Lattice parameter a and density of crystals of space group I-42m

Logged here are 6 crystals of space group I-42m with their lattice parameter a and density, computed at the PBEsol level using the unnamed code. The column of mean atomic mass comes from the chemical formula, not from the calculations. Calculations of this kind do not show whether all of these crystals can be made, and some exist only on paper.

| crystal | mean atomic mass (u) | a (Å) | density (g/cm³) |
|---|---|---|---|
| Cu3SbS4 | 55 | 5.340 | 4.8 |
| BaAg2GeS4 | 69 | 6.726 | 5.1 |
| Cu2ZnSnSe4 | 78 | 5.661 | 5.7 |
| CdCu2GeSe4 | 79 | 5.730 | 5.8 |
| Cu3SbSe4 | 79 | 5.627 | 5.9 |
| BaAg2SnSe4 | 98 | 7.198 | 6.0 |

The density is highest for BaAg2SnSe4 (6.0 g/cm³) and lowest for Cu3SbS4 (4.8 g/cm³). By and large, the density rises with the mean atomic mass. Crystals whose mean atomic mass is higher tend to have a density that is higher. Density = mean atomic mass / volume per atom. Taking mass in u and volume in Å³, the factor 1.6605 gives g/cm³.